## Values of density, band gap and volume per atom calculated for crystals that contain bromine

Listed below are the density, band gap and volume per atom of 16 crystals that contain bromine, as calculated with WC using Quantum ESPRESSO. Unlike the other columns, the mean atomic mass is not obtained from the calculations but from the formula of each crystal.

| crystal | structure | density (g/cm³) | band gap (eV) | volume per atom (Å³) | mean atomic mass (u) |
|---|---|---|---|---|---|
| AgBr | rock salt | 6.813 | 0.47 | 22.88 | 93.9 |
| La2Br3F3 | P-6 | 5.576 | 3.64 | 21.38 | 71.8 |
| La2I3Br3 | P-6 | 5.512 | 2.66 | 33.82 | 112.3 |
| In4I2BrCl | Cm | 5.372 | 0.87 | 32.01 | 103.6 |
| NaAgIBr | R3m | 5.137 | 1.80 | 27.29 | 84.4 |
| BaSrBrN | R3m | 5.089 | 1.49 | 26.01 | 79.7 |
| NaAgBrF | R3m | 4.991 | 1.13 | 19.11 | 57.4 |
| La2Br3Cl3 | P-6 | 4.636 | 3.64 | 27.93 | 78.0 |
| KAgBr2 | P4/mmm | 4.570 | 0.90 | 27.87 | 76.7 |
| NaAgBrCl | R3m | 4.467 | 2.08 | 22.88 | 61.6 |
| CsBr | rock salt | 3.763 | 4.42 | 46.96 | 106.4 |
| LiBr | rock salt | 3.624 | 4.94 | 19.89 | 43.4 |
| RbBr | rock salt | 3.392 | 4.28 | 40.48 | 82.7 |
| NaBr | rock salt | 3.243 | 4.05 | 26.35 | 51.4 |
| Li2BrCl | R-3m | 2.961 | 4.99 | 18.12 | 32.3 |
| KBr | rock salt | 2.779 | 4.37 | 35.56 | 59.5 |

Where the volume per atom is larger, the mean atomic mass is mostly higher too. One deviation from the trend is found when KBr is compared with AgBr: with a larger volume per atom (35.56 Å³ against 22.88 Å³), KBr nevertheless has a mean atomic mass that is lower (59.5 u against 93.9 u).

Descending the group in the series LiBr 19.89 Å³, NaBr 26.35 Å³, KBr 35.56 Å³, RbBr 40.48 Å³, CsBr 46.96 Å³ leads to a higher volume per atom at every step. The volume per atom ranges from 18.12 Å³ for Li2BrCl to 46.96 Å³ for CsBr.